## Densities in crystals that contain caesium

Calculations with PBEsol in VASP 6.6.1 give the densities shown here. The set holds 13 crystals that contain caesium. Unlike the other values, the mean atomic mass is not computed. It is read off the formula.

\begin{tabular}{lrr}
\hline
crystal & mean atomic mass (u) & density (g/cm³) \\
\hline
CsKInAgCl6 (F-43m) & 60.74 & 3.67 \\
Cs2MoCl6 (Fm-3m) & 63.83 & 3.61 \\
Cs3KPd2Cl8 (Fmmm) & 66.73 & 3.24 \\
Cs2AgSbCl6 (P4/mmm) & 70.81 & 3.96 \\
Cs2VPbCl6 (Fm-3m) & 73.67 & 4.21 \\
CsSnBrCl2 (P4/mmm) & 80.48 & 3.81 \\
CsNa3I4 (Pm-3m) & 88.69 & 3.58 \\
Cs2GeSnBr6 (P4/m) & 93.66 & 4.37 \\
Cs2Pb2Br3Cl3 (P4mm) & 102.63 & 4.45 \\
CsK2Bi (Heusler) & 105.02 & 4.23 \\
CsRbGe2I6 (Pm) & 112.50 & 4.47 \\
CsRe2P2 (I4/mmm) & 113.46 & 8.61 \\
Cs2SnI4Br2 (I4/mmm) & 116.88 & 4.78 \\
\hline
\end{tabular}

Look at density and mean atomic mass side by side. A higher density usually comes with a higher mean atomic mass. Cs2AgSbCl6 goes against this. Its density is higher than that of CsNa3I4, 3.96 g/cm³ against 3.58 g/cm³. Yet its mean atomic mass is lower: 70.81 u against 88.69 u. Although its atoms are heavier, CsNa3I4 is less dense than Cs2AgSbCl6. The reason lies in the volumes. Each atom in CsNa3I4 takes up 41.09 Å³, each in Cs2AgSbCl6 only 29.72 Å³. Dividing mean atomic mass by volume per atom gives the density. A similar density does not mean a similar mean atomic mass. Cs2MoCl6 and CsNa3I4 show this: 3.61 g/cm³ and 3.58 g/cm³, but 63.83 u and 88.69 u. Density spans from 3.24 g/cm³ for Cs3KPd2Cl8 to 8.61 g/cm³ for CsRe2P2. So CsRe2P2 has the highest density and Cs3KPd2Cl8 the lowest density.